Using the unnamed code with r2SCAN, the product of resistivity and mean free path, Debye temperature and elastic constant C11 were calculated for 9 crystals with the half-Heusler structure. The table shows the results.

```
crystal  resistivity × mean free path (×10⁻¹⁶ Ω m²)  elastic Debye temperature (K)  C11 (GPa)
CoPtSi                                          8.8                         377.86      385.7
NbRuSi                                          7.9                         362.60      250.0
VRuSi                                           7.6                         306.79      232.7
AlGaAu                                         10.0                         236.89      134.4
CuAgSn                                          8.6                         209.79      116.7
CuAgPt                                         20.1                         196.80      175.2
InCuAg                                          8.0                         162.11      100.7
AlCuAg                                          7.1                         155.97      112.2
AlCuRh                                         11.0                         118.23      159.9
```

For the product of resistivity and mean free path, the extremes are CuAgPt at 20.1 ×10⁻¹⁶ Ω m² and AlCuAg at 7.1 ×10⁻¹⁶ Ω m². The product of resistivity and mean free path and the elastic constant C11 show no clear relation in this table. NbRuSi and InCuAg have nearly the same product of resistivity and mean free path (7.9 ×10⁻¹⁶ Ω m² and 8.0 ×10⁻¹⁶ Ω m²), but clearly different values of elastic constant C11: 250.0 GPa and 100.7 GPa.